### Point defects in crystals that contain nickel: density of states near the Fermi level and outward shift of the neighbours

I calculated the density of states near the Fermi level and outward shift of the neighbours of 7 point defects in crystals that contain nickel with PBE, using VASP, and the table lists the results.

| crystal | crystal structure | defect | DOS within 0.4 eV of the Fermi level (states/eV per atom) | mean outward shift of neighbours (Å) |
|---|---|---|---|---|
| FeNiP | P-62m | Fe-on-P antisite (next to 3 Fe and 6 Ni), cell of 27 atoms | 0.7 | 0.068 |
| Ni6SiGe | P4/mmm | Ge-on-Ni antisite (next to 8 Ni and 4 Si), cell of 32 atoms | 0.6 | 0.028 |
| Mg2Ni3P | R-3m | P-on-Mg antisite, cell of 24 atoms | 0.5 | -0.002 |
| Co3NiSi8 | Cmmm | Co vacancy (site 2 of 2), cell of 23 atoms | 0.3 | -0.038 |
| Al2CoNi | Imm2 | Co vacancy (site 3 of 3), cell of 23 atoms | 0.5 | -0.050 |
| Al2NiCu | P4/mmm | Cu vacancy, cell of 31 atoms | 0.3 | -0.066 |
| InNi3Bi | P-6m2 | Ni-on-In antisite, cell of 30 atoms | 0.9 | -0.102 |

The largest outward shift of the neighbours in the table belongs to the Fe-on-P antisite in FeNiP (0.068 Å), the smallest to the Ni-on-In antisite in InNi3Bi (-0.102 Å). I find no clear connection between outward shift of the neighbours and density of states near the Fermi level among these crystals.